**Crystals of three elements: calculated maximum atomic spin moments**

Calculations with PBE in VASP supply the maximum atomic spin moments of 15 crystals of three elements, and the table collects the results. The mean atomic mass given in the table is not a result of the calculations but follows directly from the chemical formula.

```
crystal            mean atomic mass (u)  max. spin moment of an atom (μB)
Dy2TeO2 (I4/mmm)                  96.92                              4.74
Ti5MnSb2 (I4/mcm)                 67.22                              0.96
FeCo6Ni7 (P4/mmm)                 58.59                              2.78
FeCo3S8 (R-3)                     40.76                              0.84
SrInNi5 (Pnma)                    70.84                              0.36
Zr4In5Fe2 (P2/m)                  95.52                              0.83
VWSb2 (P-6m2)                    119.58                              0.43
Ni2Pd3Sb2 (Ibam)                  97.17                              0.00
La2MgNi2 (P4/mbm)                 83.90                              0.00
CaCoSb (Pmc2_1)                   73.59                              0.70
Fe6Ni5Pt (P4/mmm)                 68.63                              2.71
BaAl9Fe2 (P6/mmm)                 40.99                              0.00
Fe2CoPd (P2/m)                    69.26                              2.73
V2CoP2 (Pnnm)                     44.55                              0.00
Cr6FeMo6 (R-3m)                   72.58                              0.00
```

Comparing the maximum atomic spin moment with the mean atomic mass across the table, we find no consistent pattern connecting them. FeCo3S8 and Zr4In5Fe2 have nearly the same maximum atomic spin moment, 0.84 μB and 0.83 μB, yet their mean atomic mass differs clearly, at 40.76 u and 95.52 u respectively.